The table below lists the mean nearest-neighbour distance and density of 11 crystals with the cubic perovskite structure, which I calculated with r2SCAN+D3(BJ) in GPAW 26.7.0.

```
crystal  mean nearest-neighbour distance (Å)  density (g/cm³)
LaAlO3                                 2.048            6.565
RbCdF3                                 2.383            4.965
CsMgF3                                 2.265            4.860
CsPbI3                                 3.404            4.817
CsPbBr3                                3.191            4.701
CsGeI3                                 3.205            4.694
RbGeI3                                 3.187            4.387
RbMgF3                                 2.191            4.179
CsPbCl3                                3.048            4.154
CsCaBr3                                3.073            3.750
KMgF3                                  2.147            3.208
```

The density ranges from 3.208 g/cm³ for KMgF3 to 6.565 g/cm³ for LaAlO3. Knowing the mean nearest-neighbour distance of a crystal in this set tells me little about its density. Along the series KMgF3 3.208 g/cm³, RbMgF3 4.179 g/cm³, CsMgF3 4.860 g/cm³, only one element changes, moving down its group, and the density rises at every step.